For 14 point defects in crystals that contain hafnium, the density of states near the Fermi level and outward shift of the neighbours were calculated in VASP at the PBEsol level and are listed below.

| crystal | crystal structure | defect | DOS within 0.4 eV of the Fermi level (states/eV per atom) | mean outward shift of neighbours (Å) |
|---|---|---|---|---|
| Hf3Al2WC2 | P3m1 | Hf vacancy (site 2 of 3), cell of 31 atoms | 0.46 | 0.084 |
| ZrHfCN | R-3m | Hf-on-Zr antisite, cell of 32 atoms | 0.23 | -0.021 |
| ZrHfN2 | P4/mmm | Zr-on-Hf antisite, −0.8% biaxial strain in the (001) plane, cell of 32 atoms | 0.29 | 0.036 |
| HfAl8Co4 | I4/mmm | Co vacancy, cell of 25 atoms | 0.58 | 0.000 |
| HfIr3 | Cu3Au type | Hf vacancy, cell of 31 atoms | 0.87 | -0.078 |
| Zr2HfNb3N6 | Amm2 | Hf-on-Nb antisite (site 1 of 3), cell of 24 atoms | 0.32 | 0.020 |
| HfTi2NbSi8 | Pm | Si vacancy (site 1 of 8), cell of 23 atoms | 0.28 | -0.068 |
| HfTi3C2N2 | Pmmm | Ti vacancy (next to 2 C and 4 N), cell of 31 atoms | 0.25 | 0.109 |
| HfTiNbN3 | I4mm | Nb-on-Ti antisite, cell of 30 atoms | 0.35 | 0.046 |
| HfTa2Si6 | C222 | Si vacancy (10-fold site), cell of 35 atoms | 0.32 | -0.021 |
| HfTi2CN2 | P3m1 | N vacancy (next to 3 Hf and 3 Ti), +2.4% biaxial strain in the (0001) plane, cell of 23 atoms | 0.34 | 0.071 |
| Hf5CN4 | R-3m | Hf vacancy (site 2 of 3), cell of 29 atoms | 0.24 | 0.071 |
| Hf2TiSi6 | C222 | Si-on-Ti antisite, cell of 36 atoms | 0.36 | 0.133 |
| HfMoN2 | P-6 | Mo vacancy (3-fold site), cell of 35 atoms | 0.27 | 0.041 |

The largest outward shift of the neighbours in the table belongs to the Si-on-Ti antisite in Hf2TiSi6 (0.133 Å), the smallest to the Hf vacancy in HfIr3 (-0.078 Å). In this set, knowing the density of states near the Fermi level of a crystal says little about its outward shift of the neighbours.